I calculated the minimum optical phonon frequency and mean nearest-neighbour distance of 19 crystals of space group Pmc2_1 with SevenNet-l3i5, using SevenNet, and the values are collected in the table below.

```
crystal     min. optical phonon at Γ (cm⁻¹)  mean nearest-neighbour distance (Å)
InAgSnO4                              -52.2                                 2.12
Pt4SiGe                                27.5                                 2.45
PdPtSiGe                               42.4                                 2.46
GaAlSb2                                43.5                                 2.69
PdPtGe2                                46.6                                 2.51
ZnCuSe2                                47.4                                 2.41
NiPdSn2                                54.3                                 2.62
CoPtGe2                                55.8                                 2.39
Mg3ZnSi2O8                             56.0                                 1.77
GaNi2Bi                                56.2                                 2.50
NaInSnO4                               64.8                                 2.14
Ni3IrSi4                               67.0                                 2.32
Ni3PdSi4                               69.3                                 2.32
CoPdSi2                                75.9                                 2.33
Ru2AsP                                 87.7                                 2.31
ScTaSiGe                               92.2                                 2.58
MnCrAs2                               107.7                                 2.39
ScNbSiGe                              113.3                                 2.58
CoNiSiGe                              127.0                                 2.32
```

- The minimum optical phonon frequency ranges from -52.2 cm⁻¹ for InAgSnO4 up to 127.0 cm⁻¹ for CoNiSiGe.
- There is no pattern I can make out linking minimum optical phonon frequency to mean nearest-neighbour distance for these crystals.
- With a minimum optical phonon frequency of 56.0 cm⁻¹, Mg3ZnSi2O8 is close to GaNi2Bi at 56.2 cm⁻¹. Their mean nearest-neighbour distances, though, are 1.77 Å and 2.50 Å.

The negative numbers among the phonon frequencies are imaginary frequencies, following the usual convention. Where they appear, the structure isn't stable in this form.